All entries in the table come from LDA+SOC calculations in the unnamed code and give the volume per atom, density and density of states near the Fermi level of 7 crystals of two elements.

| crystal | volume per atom (Å³) | density (g/cm³) | DOS within 0.2 eV of the Fermi level (states/eV per atom) |
|---|---|---|---|
| TaPd (R-3m) | 15.60 | 15.293 | 0.773 |
| TaPd (CsCl type) | 15.89 | 15.014 | 1.229 |
| MoC (zinc blende) | 12.32 | 7.273 | 0.577 |
| ThAl2 (P6/mmm) | 22.29 | 7.103 | 0.216 |
| ScTe (rock salt) | 23.69 | 6.047 | 0.698 |
| ScSe (rock salt) | 19.04 | 5.405 | 0.568 |
| ScS (rock salt) | 16.57 | 3.859 | 0.488 |

The density is usually higher where the density of states near the Fermi level is higher. The trend does not hold for ScSe and ThAl2, among others: ScSe has the higher density of states near the Fermi level of the two (0.568 states/eV per atom against 0.216 states/eV per atom) but a lower density (5.405 g/cm³ against 7.103 g/cm³).